**Data set on tungsten-doped crystals: distance to the site's neighbours, change in volume per atom and maximum gap near the Fermi level**

Calculated values of distance to the site's neighbours, change in volume per atom and maximum gap near the Fermi level are given for 9 tungsten-doped crystals. All calculations were carried out in VASP 6.6.1 at the PBEsol level.

| crystal | crystal structure | defect | mean distance to neighbours (Å) | change in volume (%) | max. gap near the Fermi level (eV) |
|---|---|---|---|---|---|
| LiNbCl6 | R-3 | W-doped, cell of 32 atoms | 2.32 | -0.917 | 1.82 |
| AlInO3 | R3c | W-doped, cell of 40 atoms | 2.10 | 0.158 | 2.53 |
| TaBO4 | I4_1/amd | W-doped, cell of 36 atoms | 2.06 | 0.064 | 2.49 |
| TiO2 | P4_2/mnm | W-doped, cell of 24 atoms | 1.95 | 1.521 | 1.86 |
| LiNbO3 | R3c | W-doped, cell of 40 atoms | 1.94 | -0.160 | 2.74 |
| KNaTaNbO6 | F-43m | W-doped, cell of 40 atoms | 1.94 | -0.562 | 1.60 |
| Li2NbBiO6 | R-3 | W-doped, cell of 40 atoms | 1.93 | 0.759 | 1.16 |
| Li2TaPO6 | R3 | W-doped, cell of 40 atoms | 1.91 | 4.224 | 2.76 |
| Ta3SbO10 | Pm | W-doped, cell of 28 atoms | 1.86 | 1.746 | 0.99 |

Of the crystals listed, W-doped LiNbCl6 has the largest distance to the site's neighbours, 2.32 Å, and W-doped Ta3SbO10 has the smallest distance to the site's neighbours, 1.86 Å. An inverse relation between distance to the site's neighbours and change in volume per atom is observed: a larger distance to the site's neighbours mostly goes with a smaller change in volume per atom. A counterexample is W-doped AlInO3, whose distance to the site's neighbours (2.10 Å) is larger than that of W-doped KNaTaNbO6 (1.94 Å) but whose change in volume per atom (0.158 %) is larger than the value for W-doped KNaTaNbO6 (-0.562 %). The distance to the site's neighbours hardly distinguishes W-doped TiO2 from W-doped KNaTaNbO6, at 1.95 Å and 1.94 Å, whereas their changes in volume per atom differ markedly, 1.521 % against -0.562 %.